The table below lists the ionisation energy and band gap of 8 films with (10-10) faces, as calculated with HSE06@PBE in GPAW. These calculations were based on structures that had earlier been relaxed with PBE.

```
crystal         crystal structure              film  ionisation energy (eV)  band gap (eV)
GeC(10-10)               wurtzite  11.3 Å, H-capped                     4.9          3.473
AlSb(10-10)              wurtzite            15.2 Å                     5.1          1.542
SiGe(10-10)                  R-3m   6.9 Å, H-capped                     5.3          2.164
AlAuO2(10-10)            P6_3/mmc            10.2 Å                     5.4          1.201
CdTe(10-10)              wurtzite             8.1 Å                     5.8          2.002
MgCdSe2(10-10)             P6_3mc             3.7 Å                     6.4          3.059
Al5InN6(10-10)               P31m             4.8 Å                     6.5          2.827
GaN(10-10)               wurtzite            11.2 Å                     6.5          2.643
```

No crystal in the table exceeded GeC(10-10) in band gap (3.473 eV), and none fell below AlAuO2(10-10) (1.201 eV). The values did not reveal any clear connection between the band gap and the ionisation energy. The 3 crystals that contain aluminium had a mean band gap of 1.857 eV, compared with 2.668 eV for the others.